Below are the mean nearest-neighbour distance, ionisation energy and surface energy of 16 films that contain oxygen. The values are results of PBEsol calculations carried out with GPAW.

| crystal | crystal structure | film | mean nearest-neighbour distance (Å) | ionisation energy (eV) | surface energy (J/m²) |
|---|---|---|---|---|---|
| MgSn2O5(001) | Cmcm | 15.3 Å | 1.9994 | 6.5 | 1.765 |
| Al2O3(001) | C2/m | 10.9 Å | 1.7741 | 6.7 | 1.682 |
| PtGeO3(010) | Cc | 11.7 Å | 1.8906 | 5.8 | 1.367 |
| SiO2(100) | rutile | 8.4 Å | 1.7433 | 8.7 | 1.313 |
| CuScO2(11-20) | P6_3/mmc | 8.0 Å | 1.8821 | 4.2 | 1.138 |
| Ge2PNO(010) | Cc | 12.4 Å | 1.8995 | 5.7 | 0.958 |
| SiGeO4(010) | Cmmm | 6.1 Å | 1.7873 | 8.0 | 0.915 |
| Cu2O(111) | Pn-3m | 7.3 Å | 1.8415 | 4.9 | 0.900 |
| ZnO(001) | rock salt | 10.7 Å | 2.1196 | 5.2 | 0.786 |
| Y2TeO6(10-11) | R-3 | 14.7 Å | 1.9687 | 6.0 | 0.769 |
| CdSnO3(0001) | R-3 | 20.0 Å | 2.0840 | 6.4 | 0.580 |
| TiO2(110) | rutile | 13.0 Å | 1.8679 | 7.4 | 0.546 |
| ZrTiO4(100) | Pmn2_1 | 3.9 Å | 1.8370 | 7.6 | 0.450 |
| CaSeO4(001) | I4_1/a | 8.7 Å | 1.7836 | 7.6 | 0.413 |
| Pb2O3(010) | Cmcm | 5.5 Å | 2.2048 | 5.5 | 0.349 |
| MgGeO3(100) | C2/m | 6.2 Å | 1.8302 | 7.9 | 0.320 |

The largest mean nearest-neighbour distance in the table is that of Pb2O3(010), 2.2048 Å, and the smallest is that of SiO2(100), 1.7433 Å. For most crystals in the table, a larger mean nearest-neighbour distance corresponds to a lower ionisation energy. One exception is MgSn2O5(001). Its mean nearest-neighbour distance is larger than that of Cu2O(111) (1.9994 Å against 1.8415 Å), but its ionisation energy, 6.5 eV, is higher than that of Cu2O(111), 4.9 eV. The mean nearest-neighbour distance of CuScO2(11-20) is 1.8821 Å and that of TiO2(110) is 1.8679 Å, almost equal. Their ionisation energies differ clearly, 4.2 eV against 7.4 eV.